Each of the 8 crystals of space group Pmmm in the table was calculated with PBE+D4 in CP2K 2026.2, and the columns give the lattice parameter a, formation energy and lattice parameter b that came out.

\begin{tabular}{lrrr}
\hline
crystal & a (Å) & formation energy (eV/atom) & b (Å) \\
\hline
CaCuTeO & 3.9874 & -0.6792 & 4.3631 \\
CaAlCuAs2 & 3.6970 & -0.0617 & 4.8055 \\
CaLiAlAs2 & 3.9363 & -0.1959 & 5.0040 \\
CaCuSeO & 3.8728 & -1.0318 & 4.0177 \\
Rb3K3Ag2O2 & 5.3088 & -0.4844 & 5.5210 \\
CaCuSO & 3.6310 & -1.2348 & 4.0588 \\
NaCaAlAs2 & 4.3694 & -0.0435 & 4.9880 \\
CaAlAgAs2 & 3.8876 & -0.0465 & 4.7755 \\
\hline
\end{tabular}

Rb3K3Ag2O2 has the largest lattice parameter a in the table, at 5.3088 Å, and CaCuSO has the smallest lattice parameter a, at 3.6310 Å. Crystals with a larger lattice parameter a tend to have a larger lattice parameter b as well, though this is not a strict rule.

Compare CaCuTeO with CaAlCuAs2. Although CaCuTeO has a larger lattice parameter a (3.9874 Å versus 3.6970 Å), its lattice parameter b is smaller (4.3631 Å versus 4.8055 Å). The 4 crystals that contain copper have a mean lattice parameter a of 3.7971 Å, the others one of 4.3755 Å.